For 14 films that contain manganese, the net spin moment per atom and work function were calculated with PBEsol in GPAW and are given in the table.

```
crystal	crystal structure	film	net moment per atom (μB)	work function (eV)
MnPdTe2(11-20)	P-3m1	6.2 Å	0.82	4.70
Y5Mn5Al3Ga2(100)	–	10 Å, Ga at the surface	0.84	3.66
MnAl(110)	P4/mmm	15.5 Å	1.17	4.62
MnCrAl2Ge2(100)	–	8 Å, Cr at the surface	0.74	4.55
Mn2Fe3Ni5(110)	–	9 Å, Mn at the surface	1.84	4.49
Y5Mn5Al3Pb2(100)	–	10 Å, Pb at the surface	0.80	3.71
Mn2CdSi(110)	P4/mmm	3.9 Å	1.58	4.36
MnGa(001)	P2_13	9.4 Å	1.25	4.33
MnAu4(110)	I4/m	4.6 Å	0.84	5.04
Mn2CoNi(110)	P4/mmm	4.0 Å	2.09	4.70
Mn2As(100)	P4/nmm	3.6 Å	2.12	4.18
KMnFeAs2(110)	Cmme	7.3 Å	0.74	3.68
MnSn2(101)	I4/mcm	10.3 Å	0.78	4.35
MnAl2ReSn2(001)	P-4m2	12.2 Å	0.47	4.61
```

Of all entries, MnAu4(110) has the largest work function (5.04 eV) and Y5Mn5Al3Ga2(100) the smallest work function (3.66 eV). The table shows no clear relation between the work function and the net spin moment per atom. A similar work function does not imply a similar net spin moment per atom: MnAl(110) and MnAl2ReSn2(001) have work functions of 4.62 eV and 4.61 eV but net spin moments per atom of 1.17 μB and 0.47 μB.